**Crystals of space group Amm2 that contain nickel compared by minimum optical phonon frequency, formation energy and shear modulus**

For 8 crystals of space group Amm2 that contain nickel we tabulate the minimum optical phonon frequency, formation energy and shear modulus. These are computed results, obtained with MACE-MPA-0 using MACE 0.3.16.

| crystal | min. optical phonon at Γ (cm⁻¹) | formation energy (eV/atom) | shear modulus (GPa) |
|---|---|---|---|
| Ti3NiPd2Ge3 | 87 | -0.672 | 65.2 |
| Zr2ZnNi2Ge | 64 | -0.471 | 61.3 |
| Al3NiCuRu3 | 90 | -0.430 | 95.5 |
| Zn3Ni10Si3 | 72 | -0.366 | 63.1 |
| Y2Fe5Ni5 | 88 | -0.167 | 62.4 |
| Ni5CuSb2 | 85 | -0.106 | 50.5 |
| Fe3Co2Ni7 | 111 | -0.069 | 98.2 |
| Fe4CoNi | 104 | -0.003 | 79.1 |

There is a tendency, rather than a strict rule, for a higher shear modulus to accompany a higher minimum optical phonon frequency. One case running against this is Ti3NiPd2Ge3, whose shear modulus (65.2 GPa) exceeds that of Y2Fe5Ni5 (62.4 GPa) while its minimum optical phonon frequency (87 cm⁻¹) is lower than that of Y2Fe5Ni5 (88 cm⁻¹). The shear modulus ranges from 50.5 GPa for Ni5CuSb2 up to 98.2 GPa for Fe3Co2Ni7.